Ionisation energy, electron affinity and band gap across a set of films that contain zinc

Below, 6 films that contain zinc are compared by their ionisation energy, electron affinity and band gap, each calculated with RPBE as implemented in SIESTA. We used crystal structures relaxed earlier with PBEsol.

```
crystal         crystal structure    film  ionisation energy (eV)  electron affinity (eV)  band gap (eV)
NaZnSb(100)                P4/nmm  11.0 Å                   3.225                     3.1            0.2
ZnGeN2(010)                P2_1/c   9.6 Å                   5.641                     4.0            1.7
ZnHgSeS(11-20)               P3m1   4.0 Å                   5.698                     3.3            2.3
Ti3Zn2O8(0001)               R-3m   4.7 Å                   6.247                     3.6            2.7
Mg5ZnO6(100)                 C2/m   6.3 Å                   4.717                     1.3            3.4
MgZn3S4(11-20)               P3m1   3.8 Å                   6.381                     2.6            3.8
```

Looking down the table, the crystals with a higher ionisation energy mostly show a larger band gap as well. Still, there are departures from the trend, such as ZnHgSeS(11-20) and Mg5ZnO6(100). Here ZnHgSeS(11-20) has the higher ionisation energy, at 5.698 eV against 4.717 eV, while its band gap is smaller, at 2.3 eV against 3.4 eV. The highest ionisation energy in the table belongs to MgZn3S4(11-20) (6.381 eV), and the lowest to NaZnSb(100) (3.225 eV).